For this report I calculated the density and volume per atom of 11 crystals that contain tungsten, using PBE in VASP, and the results are gathered in the table below. Unlike the other columns, the mean atomic mass comes straight from the formula rather than from the calculations.

```
crystal             mean atomic mass (u)  density (g/cm³)  volume per atom (Å³)
ZnW (Fd-3m)                       124.61            13.44                 15.40
W5B (F-43m)                       155.00            15.70                 16.39
W6Cl (R-3)                        162.64            16.47                 16.40
Ti3W (Cu3Au type)                  81.86             8.10                 16.79
W3Ge2 (P-3m1)                     139.36            13.55                 17.08
Ti2W (P4/nmm)                      93.19             8.88                 17.43
W4HS8 (P1)                         76.37             6.27                 20.24
W4Sn (F-43m)                      170.81            13.18                 21.52
Zr3W (Cmmm)                       114.38             8.70                 21.83
Ca2W (cubic Laves)                 88.00             5.96                 24.52
WTe4 (I-43m)                      138.85             5.61                 41.09
```

On the whole, crystals with a higher density have a smaller volume per atom, although the pattern is not perfect. W4Sn goes against this. Its density is higher than that of Ti3W (13.18 g/cm³ against 8.10 g/cm³), yet its volume per atom is larger (21.52 Å³ against 16.79 Å³). The mean atomic mass of W4Sn is 170.81 u, whereas that of Ti3W is 81.86 u. This is why W4Sn is denser even though its volume per atom is larger, as density is simply the mean atomic mass divided by the volume per atom. The volume per atom ranges from 15.40 Å³ for ZnW up to 41.09 Å³ for WTe4.